## Table of volume per atom and density for crystals that contain molybdenum

The table lists the volume per atom and density of 11 crystals that contain molybdenum. All values were calculated with PBE in VASP.

```
crystal            volume per atom (Å³)  density (g/cm³)
CuMoH6 (P-6m2)                     8.43              4.1
CuMoH6 (Pm-3m)                     8.55              4.0
MoF (zinc blende)                 14.62              6.5
NiPdIrWMo (Cm)                    14.67             14.4
Ga3RuMo (Pm-3m)                   21.37              6.3
NdMo (WC type)                    22.69              8.8
Mo2Se2S (P4/mmm)                  24.14              5.3
NdMo (rock salt)                  25.63              7.8
Sc4Mo (Im-3m)                     25.77              3.6
HfMoTe6 (Pm)                      29.76              7.3
Mo2Sb (Pn-3m)                     31.36              5.5
```

Sorting by density gives no clear order in the volume per atom. Density is the mean atomic mass divided by the volume per atom. With mass in u and volume in Å³, multiply by 1.6605 to get g/cm³. Of all entries, NiPdIrWMo has the highest density: 14.4 g/cm³. At the other end is Sc4Mo, with 3.6 g/cm³.